Using SIESTA, I obtained the band gaps of 6 crystals of space group P-4m2 at the PBEsol+D3 level. These calculated values are listed in the table. I took the crystal structures from earlier relaxations performed with PBEsol. The mean atomic mass follows from the formula and does not depend on the calculations.

| crystal | band gap (eV) | mean atomic mass (u) |
|---|---|---|
| Cs2Sn2Br3Cl3 | 0.365 | 85 |
| Cs2Ge2Br3Cl3 | 0.413 | 76 |
| GaAlSb2 | 0.524 | 85 |
| Ga2AsP | 1.230 | 61 |
| Cs2Pb2Br3Cl3 | 1.615 | 103 |
| Cs2Sr2Br3Cl3 | 4.557 | 79 |

I find the largest band gap for Cs2Sr2Br3Cl3 (4.557 eV) and the smallest band gap for Cs2Sn2Br3Cl3 (0.365 eV). Across this set, the band gap does not follow the mean atomic mass in any clear way. The series Cs2Ge2Br3Cl3 0.413 eV, Cs2Sn2Br3Cl3 0.365 eV, Cs2Pb2Br3Cl3 1.615 eV differs only in one element, taken down a group, but the band gap shows no steady trend along it.